Here I collect 11 crystals that contain yttrium together with their formation energy, shear modulus, bulk modulus and density. All values come from my own PET-OMat-S calculations in UPET 0.3.1.

```
crystal,structure,formation energy (eV/atom),shear modulus (GPa),bulk modulus (GPa),density (g/cm³)
Y3ZnTlAs3P,R3m,-0.78,9,36.59,4.5
Y2MgNiAu,Cmmm,-0.59,25,69.31,6.9
GdYBi2,R-3m,-0.89,26,50.70,8.5
Y2MnIrPb2,P-4m2,-0.33,27,70.35,9.8
Y3Pt4,R-3,-1.21,28,111.23,12.0
GdYAs2,R-3m,-1.55,44,69.88,6.5
YScIn2N4,P2/m,-0.78,85,160.64,6.7
YScAl2N4,P2/m,-1.40,111,200.92,4.7
Y2Sc3AlN6,C2/m,-1.66,119,181.99,4.8
Y3HfN4,Cmmm,-1.83,134,180.29,7.6
YSc2N3,P-3m1,-1.86,134,177.08,4.9
```

Of the crystals in the table, YScAl2N4 has the highest bulk modulus (200.92 GPa) and Y3ZnTlAs3P the lowest (36.59 GPa). On the whole, crystals with a higher shear modulus also have a higher bulk modulus, though the rule is not strict. Not every pair fits. For YSc2N3 and YScAl2N4 the shear modulus is 134 GPa and 111 GPa, the bulk modulus 177.08 GPa and 200.92 GPa, so YSc2N3 has the lower bulk modulus in spite of its higher shear modulus. Among the 5 crystals that contain nitrogen, the bulk modulus averages 180.18 GPa. Among the others it averages 68.01 GPa.